**Formation energy, bulk modulus and shear modulus in crystals that contain carbon**

Below are formation energy, bulk modulus and shear modulus for 6 crystals that contain carbon. The values come from PBE calculations run in VASP.

| crystal | structure | formation energy (eV/atom) | bulk modulus (GPa) | shear modulus (GPa) |
|---|---|---|---|---|
| In2CS | R3m | 0.2443 | 63.3 | 27.99 |
| Sc4C3N | Pm-3m | −0.6052 | 162.2 | 89.76 |
| Ta4GeC3 | P-43m | 0.1029 | 171.1 | 14.64 |
| ScRu3C | Pm-3m | −0.2954 | 238.7 | 141.05 |
| Nb4CN3 | Pm-3m | −0.9074 | 308.2 | 151.78 |
| TaW2CN2 | Amm2 | −0.4960 | 365.3 | 233.99 |

0.2443 eV/atom for In2CS is the highest formation energy listed. The lowest is −0.9074 eV/atom, for Nb4CN3. As a rule, where the formation energy is higher, the shear modulus is lower. In2CS and Ta4GeC3 go against this. In2CS has the higher formation energy (0.2443 eV/atom against 0.1029 eV/atom), yet its shear modulus is higher: 27.99 GPa against 14.64 GPa.